### Crystals that contain barium: net spin moments per atom

Using VASP 6.6.1 with r2SCAN, we calculated the net spin moments per atom of 15 crystals that contain barium. Here are the numbers. All calculations start from structures relaxed with PBE+U. The mean atomic mass is not a calculated result. It follows directly from the formula.

```
crystal       structure  mean atomic mass (u)  net moment per atom (μB)
Ba2Mn2CuO5         Cmmm                  52.8                      0.00
BaV2FeO7         Pmn2_1                  37.0                      0.55
Ba4Cr2O7           Cmce                  58.9                      0.00
Ba5Cr3Co2O14         P1                  49.4                      0.08
BaFeBO4            Cccm                  38.3                      0.00
BaScMnO4           Pnma                  43.0                      0.00
Ba2ScCoO5          Imma                  50.9                      0.00
BaMnIn4O8          Imm2                  55.7                      0.36
Ba5V3Cr2O15          Cm                  47.3                      0.28
BaSr2V6O15           C2                  35.8                      0.00
BaCrSiO5           C2/c                  37.2                      0.25
Ba4Ni6WO16        I-4m2                  49.7                      0.22
Ba5VNi2O10       I4/mmm                  56.4                      0.23
Ba2MnAlO5          Imma                  48.5                      0.44
Ba6CoRu2O12          Cm                  60.8                      0.14
```

We see no clear link between the net spin moment per atom and the mean atomic mass for these crystals.